## Calculated mean nearest-neighbour distance and shear modulus: crystals that contain chromium

The following 8 crystals that contain chromium are listed with their mean nearest-neighbour distance and shear modulus, as calculated in the unnamed code with HSE06.

```
crystal           mean nearest-neighbour distance (Å)  shear modulus (GPa)
TaCrN (P4/nmm)                                  2.104                206.4
CrMoP2 (P-6m2)                                  2.354                171.2
CrMoP2 (P-3m1)                                  2.343                170.8
Cr2N (P-31m)                                    1.889                156.2
V2CrFe (Heusler)                                2.470                142.6
Cr2Al (I4/mmm)                                  2.427                134.8
CrNi4 (I4/m)                                    2.423                 91.4
VCrNi8 (P4/m)                                   2.435                 86.8
```

Shear modulus and mean nearest-neighbour distance tend to move in opposite directions: where shear modulus is higher, mean nearest-neighbour distance is mostly smaller. The tendency does not hold for CrMoP2 (P-6m2) and Cr2N. Although the shear modulus of CrMoP2 (P-6m2) (171.2 GPa) is higher than that of Cr2N (156.2 GPa), its mean nearest-neighbour distance (2.354 Å) is larger than that of Cr2N (1.889 Å). The same departure occurs for V2CrFe relative to CrNi4: with shear modulus at 142.6 GPa against 91.4 GPa, the mean nearest-neighbour distance of V2CrFe is larger, at 2.470 Å against 2.423 Å.